## Formation energy and mean nearest-neighbour distance calculated for crystals of space group P-6m2 that contain selenium

Calculations with rev-vdW-DF2 in VASP give the formation energy and mean nearest-neighbour distance of the 10 crystals of space group P-6m2 that contain selenium listed in the table below. The mean atomic mass in the table is not a result of the calculations. It follows directly from the formula.

```
crystal     formation energy (eV/atom)  mean nearest-neighbour distance (Å)  mean atomic mass (u)
W2Se3S                           -0.65                               2.5143                 106.1
NbMnSe4                          -0.60                               2.5328                  77.3
TaWMo2Se8                        -0.67                               2.5577                  99.0
NbW3Se8                          -0.62                               2.5606                 106.3
ZnPbSe2                          -0.37                               2.5960                 107.6
NbAlTe2Se2                       -0.41                               2.7016                  88.8
HfMoTe2Se2                       -0.71                               2.7101                 114.6
NbGaTe2Se2                       -0.25                               2.7204                  96.0
NbInTe2Se2                       -0.27                               2.7941                 103.5
SnTeSe                           -0.09                               2.9807                 108.4
```

As a broad tendency, the crystals with the larger mean nearest-neighbour distance are also those with the higher formation energy, but the tendency admits exceptions. Exceptions exist, and HfMoTe2Se2 and NbMnSe4 provide one. Although HfMoTe2Se2 has the larger mean nearest-neighbour distance of the two, 2.7101 Å against 2.5328 Å, its formation energy of -0.71 eV/atom is lower than that of NbMnSe4, -0.60 eV/atom.

Of all the crystals in the table, SnTeSe has the largest mean nearest-neighbour distance, 2.9807 Å, and W2Se3S the smallest, 2.5143 Å. Along the series NbAlTe2Se2 2.7016 Å, NbGaTe2Se2 2.7204 Å, NbInTe2Se2 2.7941 Å, in which a single element moves down its group, the mean nearest-neighbour distance goes up with every step.